This table gives minimum direct gaps for 8 crystals that contain scandium. Calculations done in VASP at the LAK level. Relaxation was done separately, with PBE+D3(BJ). Mean atomic mass here is a formula value, not an output of the runs.

\begin{tabular}{lrrr}
\hline
crystal & structure & minimum direct gap (eV) & mean atomic mass (u) \\
\hline
ScBiTeSe2 & R3m & 1.111 & 107.9 \\
Sc2BiSbTe2Se4 & Cm & 0.723 & 99.2 \\
Sc2Te3 & R-3m & 1.352 & 94.5 \\
Sc2Sb2Te3S3 & Cm & 1.055 & 81.2 \\
ScNbBr2N2 & Pmm2 & 1.307 & 54.3 \\
ScTaCl8 & P2 & 2.532 & 51.0 \\
Sc2SeS2 & P-3m1 & 1.894 & 46.6 \\
KYScTaO6 & P4mm & 3.153 & 45.0 \\
\hline
\end{tabular}

As mean atomic mass goes up, minimum direct gap mostly goes down. A few rows do not fit. Compare ScBiTeSe2 and Sc2BiSbTe2Se4. ScBiTeSe2 has the higher mean atomic mass, 107.9 u against 99.2 u. But its minimum direct gap is larger, 1.111 eV against 0.723 eV.

Average minimum direct gap: 1.060 eV over the 4 crystals that contain tellurium, 2.221 eV over all others. The minimum direct gap of KYScTaO6 is the largest here, 3.153 eV. That of Sc2BiSbTe2Se4 is the smallest, 0.723 eV.